For this comparison I took 17 films with (110) faces and calculated their surface energy and mean nearest-neighbour distance with SevenNet-0, using SevenNet 0.13.0.

| crystal | crystal structure | film | surface energy (J/m²) | mean nearest-neighbour distance (Å) |
|---|---|---|---|---|
| W(110) | bcc | 6.7 Å | 4.1 | 2.7077 |
| NiW(110) | P4/mmm | 5.6 Å | 3.3 | 2.5487 |
| Ir(110) | fcc | 5.5 Å | 2.8 | 2.5317 |
| FeCo4(110) | I4/mmm | 7.1 Å | 2.3 | 2.4212 |
| GaFe3(110) | Fm-3m | 6.0 Å | 1.7 | 2.4749 |
| NiCu(110) | P4/mmm | 14.2 Å | 1.7 | 2.4833 |
| Al2CoPt(110) | P4/mmm | 4.2 Å | 1.6 | 2.4524 |
| ZnAl3FeNi3(110) | P4mm | 8.3 Å | 1.4 | 2.4304 |
| ZrPtGe(110) | half-Heusler | 4.3 Å | 1.4 | 2.6314 |
| ZrTiCN(110) | P4/mmm | 9.0 Å | 1.2 | 2.1269 |
| CoSi2(110) | fluorite | 5.6 Å | 1.0 | 2.2646 |
| Sc2InN3(110) | I4/mmm | 6.8 Å | 0.9 | 2.2341 |
| NiPtSi2(110) | Pmc2_1 | 9.0 Å | 0.8 | 2.3313 |
| HfO2(110) | rutile | 6.8 Å | 0.8 | 1.9945 |
| NiPdSiGe(110) | Pmm2 | 4.6 Å | 0.5 | 2.4714 |
| InAs(110) | zinc blende | 8.7 Å | 0.4 | 2.6606 |
| Cs2PtBr6(110) | Fm-3m | 11.3 Å | 0.1 | 2.7997 |

Of all the crystals in the table, W(110) has the highest surface energy, 4.1 J/m². The lowest surface energy, 0.1 J/m², belongs to Cs2PtBr6(110). In this table I find no clear connection between the surface energy and the mean nearest-neighbour distance.